# Mean nearest-neighbour distance and maximum zone-centre phonon frequency without LO shift across a set of crystals that contain silicon

For this exercise we calculated the mean nearest-neighbour distance and maximum zone-centre phonon frequency without LO shift of 14 crystals that contain silicon with non-SCC DFTB, using DFTB+, and collected the results in the table.

```
crystal	mean nearest-neighbour distance (Å)	max. phonon at Γ, no LO shift (cm⁻¹)
SiC (zinc blende)	1.898	750.99
SiC (wurtzite)	1.898	784.55
SiC (P6_3mc)	1.897	800.27
SiO2 (Pa-3)	1.791	893.44
SiC (Amm2)	1.793	906.53
SiO2 (rutile)	1.754	1064.39
SiC2 (P3m1)	1.730	1137.98
Si3N4 (P6_3/m)	1.734	1149.55
SiC2 (P-3m1)	1.637	1164.21
SiO2 (P3_121)	1.593	1177.80
SiO2 (P3_221)	1.593	1177.81
SiO2 (C2/c)	1.590	1253.74
SiO2 (Fd-3m)	1.581	1276.67
SiO2 (P6_3/mmc)	1.581	1277.03
```

Compare the maximum zone-centre phonon frequency without LO shift with the mean nearest-neighbour distance: where the first is higher, the second is usually smaller. Compare SiC (Amm2) with SiO2 (Pa-3). Although SiC (Amm2) has the higher maximum zone-centre phonon frequency without LO shift of the two (906.53 cm⁻¹ against 893.44 cm⁻¹), its mean nearest-neighbour distance of 1.793 Å is larger than the 1.791 Å of SiO2 (Pa-3). The maximum zone-centre phonon frequency without LO shift ranges from 750.99 cm⁻¹ for SiC (zinc blende) to 1277.03 cm⁻¹ for SiO2 (P6_3/mmc).